## Results for crystals that contain lutetium: band gap and formation energy

Listed below are 9 crystals that contain lutetium with their band gap and formation energy. All values were computed with PBE using VASP.

```
crystal       structure  band gap (eV)  formation energy (eV/atom)
LuAlSnC2          P-4m2          0.000                        0.77
LuMn2Sb2          P-3m1          0.000                       -0.15
Lu2Zn3In3          Pmm2          0.000                       -0.28
LuAuSn           P6_3mc          0.000                       -0.73
LuS         zinc blende          0.000                       -1.49
Lu4PN3            Pm-3m          0.000                       -1.49
Lu4NbInO10           Cc          3.060                       -3.07
LuYO3            I4/mcm          2.599                       -3.30
LuAlO3             R-3c          5.058                       -3.32
```

Of all entries, LuAlSnC2 has the highest formation energy, at 0.77 eV/atom. LuAlO3 has the lowest, at -3.32 eV/atom. The formation energy and the band gap broadly move in opposite directions across the table. The trend does not hold for Lu4NbInO10 against LuYO3. Although Lu4NbInO10 has a higher formation energy, -3.07 eV/atom compared with -3.30 eV/atom, its band gap of 3.060 eV is larger than the 2.599 eV of LuYO3.

Measured band gaps are usually larger than those obtained with PBE.